For 7 crystals that contain manganese, the table shows the maximum atomic spin moment, formation energy and band gap on the k-point mesh. These were obtained from PBE+U calculations in VASP 6.6.1. A gap below 0.1 eV counts as zero.

| crystal | max. spin moment of an atom (μB) | formation energy (eV/atom) | gap on the k-point mesh (eV) |
|---|---|---|---|
| BaYMn2O5 (P4/nmm) | 4.38 | -2.824 | 0.0 |
| Ba5V3Mn2O15 (P-3m1) | 4.25 | -2.711 | 0.0 |
| LiMn3Ni2O8 (Imm2) | 4.43 | -1.755 | 0.0 |
| Ba2MnCuF9 (P2_1) | 3.85 | -3.238 | 0.4 |
| Mn3NiAs2O9 (C2) | 4.62 | -1.830 | 1.5 |
| Li14Mn2O9 (P-3) | 4.46 | -2.035 | 2.7 |
| MgMnSi2O6 (C2/c) | 4.64 | -3.001 | 3.4 |

Of all crystals in the table, MgMnSi2O6 has the largest maximum atomic spin moment, at 4.64 μB. The smallest maximum atomic spin moment belongs to Ba2MnCuF9, at 3.85 μB. The band gap on the k-point mesh and the maximum atomic spin moment tend to rise together. Where the band gap on the k-point mesh is larger, the maximum atomic spin moment is mostly larger too. Ba2MnCuF9 and BaYMn2O5 go against this tendency. The band gap on the k-point mesh of Ba2MnCuF9 is larger, 0.4 eV against 0.0 eV. Yet its maximum atomic spin moment is smaller, 3.85 μB against 4.38 μB. The mean maximum atomic spin moment is 4.16 μB for the 3 crystals that contain barium. It is 4.54 μB for the remaining crystals.

These calculations do not show whether all of these crystals can be made. Some exist only on paper.